**A table of minimum direct gaps for crystals that contain yttrium**

We calculated the minimum direct gaps of 13 crystals that contain yttrium with PW91. The calculations used GPAW 26.7.0. The table gives the results. Before these calculations, all structures had been relaxed with PBEsol. The mean atomic mass follows directly from the composition. It is not computed.

\begin{tabular}{lrr}
\hline
crystal & mean atomic mass (u) & minimum direct gap (eV) \\
\hline
YAlO3 (R-3c) & 33 & 5.171 \\
YScSi2O7 (C2) & 27 & 4.987 \\
Y3AlO6 (Cm) & 39 & 4.076 \\
Y2TaNbO8 (C2) & 48 & 3.890 \\
YSc2AlO6 (P-6m2) & 30 & 3.582 \\
LaYSc2O6 (P4/mmm) & 41 & 2.608 \\
YNbO4 (P-4m2) & 41 & 2.143 \\
YSc2Al3N6 (Cm) & 29 & 1.281 \\
YSc2In3N6 (Cm) & 51 & 1.165 \\
YSc2Ga3N6 (Cm) & 39 & 1.137 \\
YAlSe3 (Imma) & 71 & 0.631 \\
LaY3N4 (Cmmm) & 58 & 0.163 \\
YAlSe3 (P6\_3/mmc) & 71 & 0.150 \\
\hline
\end{tabular}

Minimum direct gap and mean atomic mass mostly run in opposite directions. A larger minimum direct gap usually comes with a lower mean atomic mass. Compare Y2TaNbO8 with YSc2Al3N6. The minimum direct gap of Y2TaNbO8 is larger, at 3.890 eV against 1.281 eV. But its mean atomic mass is higher, at 48 u against 29 u.

Y3AlO6 and YSc2AlO6 also break the trend. Y3AlO6 has the larger minimum direct gap (4.076 eV vs. 3.582 eV), yet its mean atomic mass is higher than that of YSc2AlO6 (39 u vs. 30 u). The largest minimum direct gap in the table belongs to YAlO3 (5.171 eV). The smallest minimum direct gap belongs to YAlSe3 (P6_3/mmc) (0.150 eV). On average, the minimum direct gap is 3.780 eV for the 7 crystals that contain oxygen. For the rest, it is 0.754 eV. Along YSc2Al3N6 1.281 eV, YSc2Ga3N6 1.137 eV, YSc2In3N6 1.165 eV, the minimum direct gap changes direction. The series differs in one element, which moves down its group.